Calculations with PBE in CP2K give the lattice parameter b and formation energy of the 9 crystals of space group Pmmm that contain oxygen listed below.

<table>
<tr><th>crystal</th><th>b (Å)</th><th>formation energy (eV/atom)</th></tr>
<tr><td>BaSrTiSnO6</td><td>5.76</td><td>-2.5737</td></tr>
<tr><td>SiGe2PbO8</td><td>6.56</td><td>-1.3540</td></tr>
<tr><td>ZrHf2TiO8</td><td>6.78</td><td>-3.3750</td></tr>
<tr><td>ZrSiGe2O8</td><td>6.50</td><td>-2.0625</td></tr>
<tr><td>HfTi2WO8</td><td>6.64</td><td>-2.8106</td></tr>
<tr><td>BaSrZrSnO6</td><td>5.91</td><td>-2.6819</td></tr>
<tr><td>HfTiO4</td><td>6.69</td><td>-3.2661</td></tr>
<tr><td>ZrTiO4</td><td>6.74</td><td>-3.1358</td></tr>
<tr><td>BaSrHfSnO6</td><td>5.87</td><td>-2.7524</td></tr>
</table>

The lattice parameter b ranges from 5.76 Å for BaSrTiSnO6 to 6.78 Å for ZrHf2TiO8. As a rule, though not without exceptions, a larger lattice parameter b goes with a lower formation energy in this table. Compare SiGe2PbO8 with BaSrHfSnO6: a larger lattice parameter b for SiGe2PbO8 (6.56 Å against 5.87 Å) comes with a higher formation energy (-1.3540 eV/atom against -2.7524 eV/atom).